Calculated defect formation energy and maximum shift of a host atom of carbon interstitials

The calculations covered 16 carbon interstitials. They were done in UPET 0.3.1 with PET-OMat-S. The table records the defect formation energy and maximum shift of a host atom for each.

```
crystal     crystal structure                                                                     defect  defect formation energy (eV)  max. shift of a host atom (Å)
TiO                     P-62m                                           C interstitial, cell of 37 atoms                          1.42                          2.228
Li                        bcc                                           C interstitial, cell of 55 atoms                          1.48                          0.770
SiAs2                    Pa-3                                           C interstitial, cell of 25 atoms                          2.39                          0.763
Si5C3                   P-43m                                           C interstitial, cell of 33 atoms                          1.66                          0.667
WP2                      C2/m                                           C interstitial, cell of 37 atoms                          3.24                          0.665
SiC                      P3m1                                           C interstitial, cell of 41 atoms                          6.31                          0.639
Li2Ga4PtRh               R-3m                                           C interstitial, cell of 33 atoms                          3.11                          0.616
Al4CuPt                  R-3m                                           C interstitial, cell of 25 atoms                          2.31                          0.588
YB2                    P6/mmm   C interstitial, −1% biaxial strain in the (0001) plane, cell of 37 atoms                          1.14                          0.462
MnB2                   P6/mmm                                           C interstitial, cell of 25 atoms                          4.62                          0.388
Zr3NbC4                  R-3m                                           C interstitial, cell of 33 atoms                          3.73                          0.364
Fe                        bcc                                           C interstitial, cell of 33 atoms                          0.83                          0.338
Fe3CoB4                  Amm2                                           C interstitial, cell of 25 atoms                          3.28                          0.180
Pt                       R-3m  C interstitial, +2.4% biaxial strain in the (111) plane, cell of 28 atoms                          1.44                          0.074
NbMoC2                  P-3m1                                           C interstitial, cell of 37 atoms                          2.61                          0.061
Pd                        fcc                                           C interstitial, cell of 28 atoms                          0.30                          0.044
```

We looked for a link between maximum shift of a host atom and defect formation energy. The table showed none that was clear. Among the crystals that contain carbon, 4 in all, the defect formation energy averaged 3.58 eV. The remaining crystals averaged 2.13 eV. The defect formation energy was highest for the C interstitial in SiC (6.31 eV) and lowest for the C interstitial in Pd (0.30 eV). We treated neutral defects only. The energies refer to exchange of atoms with the pure elements.